Below are the calculated band gap and surface energy of 13 films that contain aluminium. All values come from LDA calculations in CP2K 2026.2.

```
crystal           crystal structure    film  band gap (eV)  surface energy (J/m²)
AlSb(110)               zinc blende   6.6 Å           0.00                  0.758
TiAl4(110)                     C2/m   9.0 Å           0.00                  1.502
Al2S3(0001)                    R-3c   8.2 Å           2.31                  0.253
Al6Ga(100)                     C2/m  14.1 Å           0.00                  1.039
Sc2AlN3(100)                   C2/m   4.6 Å           0.00                  3.502
AlN(10-10)                 wurtzite  16.2 Å           2.98                  2.494
AlB2N3(010)                      Cm   6.6 Å           2.32                  1.725
Al3AsP2(100)                 Pmn2_1   5.9 Å           0.28                  1.100
Al4Cu(110)                   I4/mmm   4.0 Å           0.00                  1.294
AlGaCu2O4(10-10)              P-3m1  10.1 Å           0.93                  1.074
Al2O3(100)                     C2/m  17.4 Å           4.55                  0.931
AlAgSe2(110)                  I-42d   6.3 Å           1.23                  0.479
Al2CS(11-20)                    R3m   5.2 Å           0.00                  1.603
```

The highest surface energy belongs to Sc2AlN3(100) (3.502 J/m²). The lowest belongs to Al2S3(0001) (0.253 J/m²). In this table, the surface energy and the band gap show no clear relation.